The following values of the electron affinity, band gap and ionisation energy refer to 13 films that contain aluminium and were obtained from PW91 calculations performed with GPAW 26.7.0. The crystal structures had been relaxed with PBE before these calculations were performed.

| crystal | crystal structure | film | electron affinity (eV) | band gap (eV) | ionisation energy (eV) |
|---|---|---|---|---|---|
| Al2O3(0001) | R-3c | 8.8 Å | 1.895 | 4.68 | 6.6 |
| AlN(10-10) | – | 14 Å, Al at the surface | 2.979 | 2.70 | 5.7 |
| GaAlN2(100) | Pca2_1 | 13.7 Å | 3.570 | 2.14 | 5.7 |
| AlGa2Sb3(11-20) | P3m1 | 4.4 Å | 3.631 | 1.15 | 4.8 |
| GaAlP2(11-20) | P3m1 | 7.8 Å | 3.687 | 1.97 | 5.7 |
| Al2Ga3Sb5(11-20) | – | 9 Å, Sb at the surface | 3.783 | 0.78 | 4.6 |
| Al2GaB3P3N3(10-10) | P31m | 4.8 Å | 3.979 | 1.49 | 5.5 |
| Al2Ga4Sb4AsP(010) | – | 9 Å, P at the surface | 4.087 | 0.66 | 4.8 |
| Al3Ga2As2P3(100) | Imm2 | 7.9 Å | 4.164 | 1.34 | 5.5 |
| AlGaAsN(11-20) | R3m | 5.3 Å | 4.269 | 0.60 | 4.9 |
| Al4Ga6Sb5P5(11-20) | – | 9 Å, P at the surface | 4.394 | 0.53 | 4.9 |
| AlAs(110) | zinc blende | 10.1 Å | 4.537 | 0.84 | 5.4 |
| AlIn2AsP2(11-20) | P3m1 | 6.2 Å | 4.567 | 0.69 | 5.3 |

The band gap ranges from 0.53 eV for Al4Ga6Sb5P5(11-20) to 4.68 eV for Al2O3(0001). In general, a higher ionisation energy goes together with a larger band gap in this set, although the relation is not strict. Al4Ga6Sb5P5(11-20) and Al2Ga3Sb5(11-20) illustrate that the relation is not strict: Al4Ga6Sb5P5(11-20) has the higher ionisation energy of the two (4.9 eV against 4.6 eV), yet the smaller band gap (0.53 eV against 0.78 eV). For the subset of 5 crystals that contain arsenic, the average band gap amounts to 0.83 eV, whereas the other crystals give an average of 1.93 eV.